### Minimum direct gaps of crystals that contain germanium

The entries in the table are the minimum direct gaps of 15 crystals that contain germanium, computed with LDA in GPAW. Before these calculations, the structures were relaxed with a different method, r2SCAN+D3(BJ). Unlike the other columns, the mean atomic mass needs no calculation. It is fixed by the formula alone.

| crystal | minimum direct gap (eV) | mean atomic mass (u) |
|---|---|---|
| Ge3Se2S4 (P-1) | 0.39 | 56.0 |
| GeF4 (C2/c) | 5.53 | 29.7 |
| GeBr4 (P2_1/c) | 2.76 | 78.4 |
| Ge3As2P (C2/m) | 0.39 | 66.5 |
| GeAs (C2/m) | 0.23 | 73.8 |
| Si3GeS8 (I-42m) | 1.27 | 34.4 |
| CdGeBr6 (R3) | 1.28 | 83.1 |
| MgGeO3 (Pnma) | 3.25 | 29.0 |
| GeSn2Se6 (C2/m) | 0.26 | 87.1 |
| GeSnTeSe (P-6m2) | 0.48 | 99.5 |
| GeS2 (Ibam) | 1.82 | 45.6 |
| MgGeO3 (R-3) | 4.22 | 29.0 |
| GeSnSe2S2 (Pm) | 0.38 | 68.9 |
| Al2Ge4O11 (P-1) | 2.22 | 30.6 |
| Si3GeO8 (I-42m) | 4.20 | 23.7 |

If the crystals are compared in pairs, the one with the higher mean atomic mass mostly has the smaller minimum direct gap. An exception is found in GeBr4 and Ge3Se2S4, where the crystal with the higher mean atomic mass, GeBr4 (78.4 u against 56.0 u), has the larger minimum direct gap, 2.76 eV against 0.39 eV. The largest minimum direct gap in the table belongs to GeF4 (5.53 eV), the smallest to GeAs (0.23 eV).